### On the density and volume per atom of crystals of space group P6_3/mmc that contain molybdenum

The following table gives the calculated density and volume per atom of 9 crystals of space group P6_3/mmc that contain molybdenum. The calculations were carried out with PBE in the unnamed code. The column of mean atomic masses is derived from the formulae and does not depend on the calculations.

```
crystal  density (g/cm³)  volume per atom (Å³)  mean atomic mass (u)
MoTe2               7.00                 27.77                117.05
TaGaMo3             9.63                 18.57                107.70
Ru2Mo              11.42                 14.45                 99.36
Ru3Mo2             11.27                 14.59                 99.02
ZnMo3               9.51                 15.42                 88.31
MoAs3               7.32                 18.18                 80.18
KMo2                5.37                 23.82                 77.00
Mo3N                9.17                 13.66                 75.46
TaMo2C3            10.62                 10.65                 68.15
```

The volume per atom ranges from 10.65 Å³ for TaMo2C3 to 27.77 Å³ for MoTe2. The volume per atom and the density are broadly related in the opposite sense, a larger volume per atom usually going with a lower density. An exception is provided by TaGaMo3 and Mo3N. The volume per atom is larger for TaGaMo3, at 18.57 Å³ compared with 13.66 Å³, yet the density of TaGaMo3 is higher, at 9.63 g/cm³ compared with 9.17 g/cm³. The atoms of TaGaMo3 are heavier on average than those of Mo3N, with a mean atomic mass of 107.70 u compared with 75.46 u. This is sufficient to make TaGaMo3 the denser of the two, even though its volume per atom is the larger. A similar exception is presented by Ru2Mo relative to TaMo2C3. The volume per atom of Ru2Mo is larger (14.45 Å³ against 10.65 Å³), while its density is higher, with 11.42 g/cm³ compared with 10.62 g/cm³. The higher density of Ru2Mo, which has the larger volume per atom, is explained by the mean atomic mass alone. For Ru2Mo it amounts to 99.36 u, whereas for TaMo2C3 it is 68.15 u.